For 12 crystals that contain oxygen we calculated the density, band gap and volume per atom with PW91 in SIESTA, and the table collects the results.

| crystal | structure | density (g/cm³) | band gap (eV) | volume per atom (Å³) |
|---|---|---|---|---|
| Cu2PbO2 | C2/c | 7.9 | 0.56 | 15.487 |
| IrW2MoO8 | Cmm2 | 9.6 | 0.00 | 11.298 |
| TiO | WC type | 5.4 | 0.00 | 9.795 |
| Sr3LiTaO6 | R-3c | 5.7 | 3.81 | 14.388 |
| Li2SiO3 | Cmc2_1 | 2.5 | 5.04 | 10.157 |
| LuNbO4 | P2_1 | 7.7 | 2.62 | 11.954 |
| BaZrO3 | cubic perovskite | 6.0 | 3.05 | 15.191 |
| Zr2SiGeO8 | I-4 | 5.4 | 3.78 | 10.445 |
| HfGeO4 | P-4m2 | 8.0 | 0.71 | 10.956 |
| SiO2 | P1 | 1.9 | 6.26 | 17.352 |
| ZnAlTlO4 | R3m | 6.9 | 0.79 | 12.325 |
| Ba2TiSiO6 | Fm-3m | 6.1 | 2.22 | 12.086 |

Roughly speaking, the crystals with the larger band gap are the ones with the lower density, though there are exceptions. One pair that breaks the pattern is LuNbO4 and TiO. The band gap of LuNbO4 is 2.62 eV and that of TiO is 0.00 eV, yet the density of LuNbO4, 7.7 g/cm³, is higher than the 5.4 g/cm³ of TiO. A quick split helps here: the 4 crystals that contain silicon come to 4.0 g/cm³ in mean density, the others to 7.2 g/cm³.